# The gap between filled and empty levels and defect formation energy of hydrogen vacancies from calculation

Each row of the table is one of 17 hydrogen vacancies. The columns give the gap between filled and empty levels and defect formation energy. All entries were obtained with PBE in VASP 6.6.1.

| crystal | crystal structure | defect | gap between filled and empty levels (eV) | defect formation energy (eV) |
|---|---|---|---|---|
| H4NF | P6_3mc | H vacancy (site 1 of 2), cell of 35 atoms | 1.9 | 3.2 |
| CsH | CsCl type | H vacancy, cell of 31 atoms | 0.4 | 0.8 |
| InHO2 | Pmn2_1 | H vacancy, cell of 31 atoms | 0.7 | 2.8 |
| CaMgH4 | P2_1/m | H vacancy (site 3 of 4), cell of 23 atoms | 0.5 | 1.3 |
| CaCdH4O4 | – | H vacancy (site 2 of 2), sheet, cell of 19 atoms | 0.5 | 2.9 |
| LiHF2 | R-3m | H vacancy, −2% biaxial strain in the (0001) plane, cell of 31 atoms | 1.2 | 3.9 |
| CaH2 | Pnma | H vacancy (11-fold site), cell of 47 atoms | 0.9 | 1.2 |
| Ba2CoH6O6 | P2_1/c | H vacancy (site 1 of 3), cell of 29 atoms | 0.2 | 0.9 |
| SrMg2FeH8 | P-3m1 | H vacancy (next to 1 Fe), cell of 35 atoms | 0.8 | 1.3 |
| MgH2 | Pbcn | H vacancy, cell of 23 atoms | 0.4 | 1.3 |
| Sr2FeH6 | Fm-3m | H vacancy, cell of 35 atoms | 0.7 | 1.5 |
| CsHF2 | I4/mcm | H vacancy, cell of 31 atoms | 1.6 | 3.6 |
| AlGaH6 | Imma | H vacancy (next to 1 Al and 1 Ga), cell of 31 atoms | 0.0 | 0.8 |
| KCuH3 | I4/mcm | H vacancy (1-fold site), cell of 29 atoms | 0.0 | 0.2 |
| KNaH2S2 | Pm | H vacancy (site 2 of 2), cell of 35 atoms | 0.2 | 1.6 |
| MgH4Cl2O2 | C2/m | H vacancy, cell of 35 atoms | 1.3 | 3.1 |
| RbNaH2O2 | Pm | H vacancy (site 2 of 2), cell of 47 atoms | 0.8 | 2.7 |

Split the table into the 3 crystals that contain fluorine and the others. The mean gap between filled and empty levels is 1.6 eV in the first group. It is 0.5 eV in the second. The gap between filled and empty levels and the defect formation energy tend to rise together. This holds for most, though not necessarily all, entries. The H vacancy in CaH2 and the H vacancy in CaCdH4O4 go against this tendency. The H vacancy in CaH2 has the larger gap between filled and empty levels, 0.9 eV against 0.5 eV. Yet its defect formation energy is lower, 1.2 eV against 2.9 eV.